Volume per atom and effective electron mass of crystals that contain bismuth

Table 1 gives calculated values of volume per atom and effective electron mass for 11 crystals that contain bismuth. The calculations used r2SCAN+D4 and were run in the unnamed code. The mean atomic mass is not a calculated result. It follows directly from the chemical formula.

<table>
<tr><th>crystal</th><th>structure</th><th>volume per atom (Å³)</th><th>mean atomic mass (u)</th><th>electron mass (mₑ)</th></tr>
<tr><td>Bi2Te3</td><td>R3m</td><td>35.7</td><td>160.15</td><td>0.12</td></tr>
<tr><td>Bi2SI2O</td><td>P-4m2</td><td>27.6</td><td>119.97</td><td>0.22</td></tr>
<tr><td>LiBiO3</td><td>R-3</td><td>12.3</td><td>52.78</td><td>0.39</td></tr>
<tr><td>Bi3SbTe3Se3</td><td>R3m</td><td>31.6</td><td>136.84</td><td>0.19</td></tr>
<tr><td>Bi8TeSe3O8</td><td>C2/m</td><td>18.8</td><td>108.22</td><td>0.18</td></tr>
<tr><td>Bi8Te3SeO8</td><td>C2/m</td><td>19.7</td><td>113.08</td><td>0.16</td></tr>
<tr><td>Al4BiSbAs2</td><td>R3m</td><td>26.4</td><td>73.56</td><td>0.10</td></tr>
<tr><td>AgBiAsI</td><td>R3m</td><td>28.4</td><td>129.67</td><td>0.25</td></tr>
<tr><td>AgBiPI</td><td>R3m</td><td>26.8</td><td>118.68</td><td>0.27</td></tr>
<tr><td>Bi4Se3S3</td><td>P2/m</td><td>27.9</td><td>116.90</td><td>0.20</td></tr>
<tr><td>LaBiTeO2</td><td>I4mm</td><td>21.1</td><td>101.50</td><td>0.21</td></tr>
</table>

Within this table, the volume per atom and the effective electron mass show no evident correlation. Al4BiSbAs2 and AgBiPI have nearly the same volume per atom, 26.4 Å³ and 26.8 Å³. Their effective electron masses differ clearly, at 0.10 mₑ and 0.27 mₑ. Across the table, the effective electron mass is largest for LiBiO3 and smallest for Al4BiSbAs2. The two values are 0.39 mₑ and 0.10 mₑ.